Calculated density and volume per atom of crystals that contain nickel

For 11 crystals that contain nickel, I calculated the density and volume per atom with CHGNet 0.3.0 in the chgnet package. The results are in the table below. The mean atomic mass is simply derived from the formula and is not a calculated result.

\begin{tabular}{lrrr}
\hline
crystal & mean atomic mass (u) & density (g/cm³) & volume per atom (Å³) \\
\hline
NiCO3 (R-3c) & 23.74 & 4.176 & 9.440 \\
Na2Ni3SbO8 (R-3m) & 33.70 & 4.747 & 11.789 \\
Ni2PF (R-3m) & 41.84 & 6.304 & 11.022 \\
Al4Co3Ni (R3) & 42.93 & 5.865 & 12.153 \\
Mn2FeNi (P2/m) & 56.10 & 8.704 & 10.703 \\
VNi3 (I4/mmm) & 56.76 & 8.454 & 11.148 \\
Fe3Ni2 (C2/m) & 56.98 & 8.306 & 11.393 \\
LaFeNi4 (P-6m2) & 71.59 & 8.178 & 14.536 \\
NiPd (R-3m) & 82.56 & 10.233 & 13.397 \\
NiPtSiGe (Pmn2\_1) & 88.62 & 10.085 & 14.592 \\
Co3Ni4Pd8Pt (R3m) & 91.13 & 11.078 & 13.660 \\
\hline
\end{tabular}

The mean atomic mass and the density tend to rise together: crystals with a higher mean atomic mass mostly show a higher density. For LaFeNi4 and Mn2FeNi the tendency is reversed. The mean atomic mass is 71.59 u for LaFeNi4 and 56.10 u for Mn2FeNi, while the density is 8.178 g/cm³ and 8.704 g/cm³, so that the density of LaFeNi4 is lower despite its higher mean atomic mass.

Although the atoms of LaFeNi4 are heavier, it is the less dense of the two. Its volume per atom of 14.536 Å³, compared with 10.703 Å³ for Mn2FeNi, more than offsets the extra mass. The highest density belongs to Co3Ni4Pd8Pt (11.078 g/cm³), and the lowest density to NiCO3 (4.176 g/cm³).